**Worked example: the Poisson's ratio, elastic constant C33 and elastic constant C44 of crystals that contain caesium**

Here we look at 8 crystals that contain caesium. Their Poisson's ratio, elastic constant C33 and elastic constant C44, as listed below, are results of calculations with r2SCAN, performed in the unnamed code. Only the mean atomic mass is not a calculated quantity here, as it follows from the formula.

\begin{tabular}{lrrrr}
\hline
crystal & Poisson's ratio & mean atomic mass (u) & C33 (GPa) & C44 (GPa) \\
\hline
CsScMo2O8 (P-3m1) & 0.2341 & 41.5 & 26.41 & 17 \\
CsClO3 (R3m) & 0.2727 & 43.3 & 21.57 & 10 \\
CsCrS2 (R-3m) & 0.2384 & 62.3 & 116.39 & 33 \\
Cs2TaNbO6 (P4/mmm) & 0.2244 & 63.6 & 364.94 & 123 \\
Cs2PdC2 (P-3m1) & 0.3280 & 79.3 & 205.73 & 4 \\
CsCd4P3 (R-3m) & 0.2693 & 84.4 & 66.87 & 20 \\
CsRbBr2 (P4/mmm) & 0.2581 & 94.5 & 34.21 & 7 \\
CsMgBi (P4/nmm) & 0.2424 & 122.1 & 22.90 & 6 \\
\hline
\end{tabular}

- The Poisson's ratio ranges from 0.2244 for Cs2TaNbO6 to 0.3280 for Cs2PdC2.
- Broadly speaking, the elastic constant C44 decreases as the Poisson's ratio increases in this set, so that a higher Poisson's ratio generally means a lower elastic constant C44.
- Not every crystal fits this picture. For CsClO3 the Poisson's ratio is 0.2727, which is higher than the 0.2424 of CsMgBi, but for CsMgBi the elastic constant C44 is 6 GPa, and that of CsClO3, 10 GPa, is higher.